## Mean nearest-neighbour distance and density of states near the Fermi level across a set of crystals that contain tantalum

Using the unnamed code at the r2SCAN level, we computed the mean nearest-neighbour distance and density of states near the Fermi level of 8 crystals that contain tantalum. The table collects these results.

| crystal | mean nearest-neighbour distance (Å) | DOS within 0.2 eV of the Fermi level (states/eV per atom) |
|---|---|---|
| ZrTa2N3 (I4/mmm) | 2.189 | 0.4 |
| Ta3W2 (I4/mmm) | 2.780 | 0.8 |
| Ta2SiC (Pmmn) | 2.246 | 0.5 |
| TaNb7 (I4/mmm) | 2.850 | 1.4 |
| Ta2VN3 (Amm2) | 2.163 | 0.1 |
| Ta4Al3 (P6/mmm) | 2.641 | 0.7 |
| Ta2CuRu (I4/mmm) | 2.758 | 0.7 |
| Ta2NbVC4 (P4/mmm) | 2.204 | 0.4 |

Compare the density of states near the Fermi level with the mean nearest-neighbour distance: where one is higher, the other is usually larger too. No crystal in the table exceeds TaNb7 in mean nearest-neighbour distance (2.850 Å), and none falls below Ta2VN3 (2.163 Å).